# Calculated ionisation energy, electron affinity and surface energy for films with (100) faces that contain arsenic

Below you will find 19 films with (100) faces that contain arsenic, each with its ionisation energy, electron affinity and surface energy as calculated in Quantum ESPRESSO with PBE.

```
crystal           crystal structure    film  ionisation energy (eV)  electron affinity (eV)  surface energy (J/m²)
AlGa4SbAs4(100)                Imm2   6.2 Å                    4.72                   4.705                   0.59
In3SbAs2(100)                  Imm2   6.7 Å                    4.79                   4.330                   0.43
Ga5Sb4As(100)                  Imm2   4.3 Å                    4.90                   3.890                   0.36
Al3Ga2As2P3(100)               Imm2   4.0 Å                    5.69                   3.653                   0.59
CdPb2As2(100)                Cmc2_1   4.5 Å                    3.90                   3.118                   0.26
LiMnAsO4(100)                   I-4   5.0 Å                    5.12                   4.107                   0.51
In5Sb4As(100)                 I-4m2   9.3 Å                    4.60                   4.021                   0.35
Al2Ga3AsP4(100)                Imm2   3.9 Å                    5.69                   3.675                   0.60
GaIn4As5(100)                  Imm2   6.5 Å                    4.92                   4.389                   0.49
Ga2SbAsP2(100)                 Imm2   5.9 Å                    5.11                   4.795                   0.58
Al2AsP(100)                   P-4m2  17.9 Å                    5.43                   4.428                   0.80
Na2PdAs2(100)                  Cmcm  12.0 Å                    3.12                   2.982                   0.29
Ga5Sb2As2P(100)                Imm2   4.2 Å                    5.14                   3.841                   0.40
Al3Ga2Sb4As(100)               Imm2   8.7 Å                    4.73                   4.132                   0.51
Ga2In3As5(100)                I-4m2   4.3 Å                    5.05                   3.966                   0.38
Ga2InAsP2(100)                 Imm2   6.1 Å                    5.15                   4.625                   0.63
Al3AsP2(100)                 Pmn2_1   5.9 Å                    5.48                   5.103                   0.88
Ga3As2N(100)                   Imm2   5.7 Å                    5.14                   4.396                   0.59
KMgAs(100)                   P4/nmm  11.4 Å                    3.63                   2.810                   0.51
```

There is a tendency for a higher surface energy to go with a higher ionisation energy. It is a tendency, not a strict rule. An example that does not fit is AlGa4SbAs4(100), whose surface energy of 0.59 J/m² is higher than the 0.40 J/m² of Ga5Sb2As2P(100), while its ionisation energy, at 4.72 eV, is lower than the 5.14 eV of Ga5Sb2As2P(100). Of the crystals in the table, Al3AsP2(100) has the highest surface energy (0.88 J/m²) and CdPb2As2(100) the lowest surface energy (0.26 J/m²).